In MACE, with MACE-MPA-0, the transverse speed of sound, Poisson's ratio and volume per atom were calculated for 16 crystals of space group Pm, and the table reports the results.

| crystal | transverse speed of sound (km/s) | Poisson's ratio | volume per atom (Å³) |
|---|---|---|---|
| Si3Ge2PbN8 | 3.157 | 0.329 | 12.25 |
| TaNbC2 | 2.829 | 0.365 | 12.28 |
| Ni3PdSi4 | 3.294 | 0.308 | 12.76 |
| Al2In2CdHgO8 | 2.334 | 0.380 | 12.82 |
| NiPdSi2 | 3.083 | 0.314 | 13.43 |
| NiPt2RuSi4 | 2.833 | 0.311 | 14.24 |
| Ni2PdPtSi2Ge2 | 2.524 | 0.321 | 14.35 |
| Pd2PtIrSi2Ge2 | 2.330 | 0.330 | 15.62 |
| Ti3Ta2WSi2 | 2.224 | 0.359 | 15.84 |
| Zr4W3MoSi8 | 3.123 | 0.309 | 15.95 |
| Pt4SiGe3 | 1.924 | 0.359 | 16.36 |
| WMoSbAsP2 | 2.802 | 0.283 | 17.06 |
| CuAg2Sn | 1.412 | 0.384 | 17.82 |
| In3AsPN | 2.202 | 0.334 | 23.27 |
| Al2In2BiP3 | 2.027 | 0.355 | 25.95 |
| Na10In2Se7S | 1.704 | 0.308 | 26.79 |

Crystals with a larger volume per atom mostly have a lower transverse speed of sound. An exception is Zr4W3MoSi8 against Al2In2CdHgO8: Zr4W3MoSi8 has the larger volume per atom of the two (15.95 Å³ against 12.82 Å³), yet its transverse speed of sound of 3.123 km/s is higher than that of Al2In2CdHgO8 (2.334 km/s). The volume per atom ranges from 12.25 Å³ for Si3Ge2PbN8 to 26.79 Å³ for Na10In2Se7S. Averaged over the 4 crystals that contain indium, the volume per atom comes to 22.21 Å³. For the others the mean is 14.83 Å³. Consider Ni3PdSi4 and Al2In2CdHgO8: the volumes per atom are nearly equal, 12.76 Å³ and 12.82 Å³, but the transverse speeds of sound are 3.294 km/s and 2.334 km/s.